### Outward shift of the neighbours and maximum shift of a host atom of point defects in crystals that contain silicon

The table below lists the outward shift of the neighbours and maximum shift of a host atom of 6 point defects in crystals that contain silicon, calculated with WC in SIESTA 5.4.2.

| crystal | crystal structure | defect | mean outward shift of neighbours (Å) | max. shift of a host atom (Å) |
|---|---|---|---|---|
| SiSn3O8 | Cmmm | O vacancy (next to 3 Sn), cell of 23 atoms | −0.12 | 0.241 |
| TiSiO4 | F-43m | Si vacancy, cell of 23 atoms | −0.06 | 0.060 |
| Zn2SiO4 | I-42d | Zn vacancy, cell of 27 atoms | 0.05 | 0.148 |
| NiSi2 | fluorite | Ni vacancy, cell of 23 atoms | −0.09 | 0.126 |
| Si | R-3 | Si vacancy (site 1 of 2), cell of 31 atoms | −0.40 | 1.146 |
| Si3N4 | Fd-3m | N vacancy, cell of 27 atoms | 0.00 | 0.053 |

- The largest maximum shift of a host atom in the table belongs to the Si vacancy in Si, with 1.146 Å. The smallest belongs to the N vacancy in Si3N4, with 0.053 Å.
- As a rule, though not without exception, a crystal with a larger outward shift of the neighbours has a smaller maximum shift of a host atom.
- The trend does not hold for every pair. The Zn vacancy in Zn2SiO4 has the larger outward shift of the neighbours (0.05 Å against −0.06 Å), yet its maximum shift of a host atom is larger than that of the Si vacancy in TiSiO4 (0.148 Å against 0.060 Å).